This table covers 10 mercury-doped crystals. It gives their distance to the site's neighbours, change in volume per atom and substitution energy, calculated with PBE. The program was VASP.

```json
[
  {"crystal": "Al5Ga2InN8", "crystal structure": "P-42m", "defect": "Hg-doped, cell of 32 atoms", "mean distance to neighbours (Å)": 2.219, "change in volume (%)": 3.24, "substitution energy (eV)": 6.962},
  {"crystal": "Li2TaNbO6", "crystal structure": "R3", "defect": "Hg-doped, cell of 40 atoms", "mean distance to neighbours (Å)": 2.516, "change in volume (%)": 3.95, "substitution energy (eV)": 5.971},
  {"crystal": "In2O3", "crystal structure": "R-3c", "defect": "Hg-doped, cell of 30 atoms", "mean distance to neighbours (Å)": 2.348, "change in volume (%)": 1.26, "substitution energy (eV)": 4.565},
  {"crystal": "Sc3InN4", "crystal structure": "I4/mmm", "defect": "Hg-doped, cell of 32 atoms", "mean distance to neighbours (Å)": 2.388, "change in volume (%)": 0.70, "substitution energy (eV)": 2.987},
  {"crystal": "AlGaInAs3", "crystal structure": "Cm", "defect": "Hg-doped, cell of 24 atoms", "mean distance to neighbours (Å)": 2.645, "change in volume (%)": 1.71, "substitution energy (eV)": 1.677},
  {"crystal": "Zn5SeS4", "crystal structure": "I-4", "defect": "Hg-doped, cell of 30 atoms", "mean distance to neighbours (Å)": 2.563, "change in volume (%)": 1.86, "substitution energy (eV)": 1.445},
  {"crystal": "ZnCd2S3", "crystal structure": "P3m1", "defect": "Hg-doped, cell of 24 atoms", "mean distance to neighbours (Å)": 2.571, "change in volume (%)": 0.27, "substitution energy (eV)": 1.048},
  {"crystal": "GaIn2SbAs2", "crystal structure": "P3m1", "defect": "Hg-doped, cell of 24 atoms", "mean distance to neighbours (Å)": 2.690, "change in volume (%)": -0.55, "substitution energy (eV)": 0.755},
  {"crystal": "GaInSb2", "crystal structure": "R3m", "defect": "Hg-doped, cell of 28 atoms", "mean distance to neighbours (Å)": 2.802, "change in volume (%)": -0.46, "substitution energy (eV)": 0.670},
  {"crystal": "AlGa2In2Sb5", "crystal structure": "Cm", "defect": "Hg-doped, cell of 30 atoms", "mean distance to neighbours (Å)": 2.817, "change in volume (%)": -0.39, "substitution energy (eV)": 0.666}
]
```

In most cases a higher substitution energy goes with a smaller distance to the site's neighbours. This is a tendency, not a law. An exception: Hg-doped Li2TaNbO6 has a higher substitution energy than Hg-doped In2O3 (5.971 eV against 4.565 eV). Its distance to the site's neighbours is larger all the same (2.516 Å against 2.348 Å).